The following table contains calculated values of the outward shift of the neighbours, maximum shift of a host atom, maximum gap near the Fermi level and defect formation energy for 10 point defects in crystals that contain hafnium. The calculations were carried out in VASP 6.6.1 with PBE+D3(BJ).

```
crystal     crystal structure                                                                  defect  mean outward shift of neighbours (Å)  max. shift of a host atom (Å)  max. gap near the Fermi level (eV)  defect formation energy (eV)
ZrHf3Se2S6                 Cm                        Se-on-S antisite (site 4 of 6), cell of 24 atoms                                 0.030                           0.04                                0.38                           0.5
HfSeS                    P2/m                                      S-on-Se antisite, cell of 24 atoms                                -0.023                           0.02                                0.49                          -0.5
HfSnSe2S2                P3m1                       Se-on-S antisite (next to 3 Sn), cell of 24 atoms                                 0.021                           0.03                                0.63                           0.2
HfSe2               CdI2 type  Se vacancy, −0.5% biaxial strain in the (0001) plane, cell of 26 atoms                                 0.300                           0.30                                0.64                           3.5
HfPtS4                   C2/m                                            Pt vacancy, cell of 35 atoms                                 0.081                           0.35                                0.72                           4.0
HfSn3S8                    Cm                               S vacancy (site 2 of 8), cell of 23 atoms                                -0.075                           1.20                                0.76                           1.8
ZrHf2Se2S4               C2/m                                            Se vacancy, cell of 26 atoms                                 0.291                           0.29                                1.01                           3.2
Hf3SeS5                  P31m                               S vacancy (site 1 of 2), cell of 26 atoms                                 0.311                           0.31                                1.11                           4.0
HfNCl                    Pmmn                                             N vacancy, cell of 23 atoms                                 0.035                           0.10                                1.40                           4.5
HfCl4                    P2/c                              Cl vacancy (2-fold site), cell of 29 atoms                                -0.043                           0.78                                2.54                           4.0
```

The defect formation energy ranges from -0.5 eV for the S-on-Se antisite in HfSeS to 4.5 eV for the N vacancy in HfNCl. Crystals with a higher defect formation energy mostly have a larger maximum gap near the Fermi level as well. The Se vacancy in HfSe2 and the S vacancy in HfSn3S8 run against this tendency. Although the Se vacancy in HfSe2 has the higher defect formation energy (3.5 eV, compared with 1.8 eV for the S vacancy in HfSn3S8), its maximum gap near the Fermi level of 0.64 eV is smaller than the 0.76 eV of the S vacancy in HfSn3S8. Another deviation is observed for the Pt vacancy in HfPtS4 relative to the Se vacancy in ZrHf2Se2S4. The defect formation energy of the Pt vacancy in HfPtS4 is higher (4.0 eV versus 3.2 eV), whereas the maximum gap near the Fermi level of the Pt vacancy in HfPtS4, at 0.72 eV, is smaller than that of the Se vacancy in ZrHf2Se2S4, at 1.01 eV. Averaged over the 7 crystals that contain sulfur, the defect formation energy is 1.9 eV, and averaged over the others, 4.0 eV. All defects were treated as neutral. Their energies are given for atoms exchanged with the pure elements.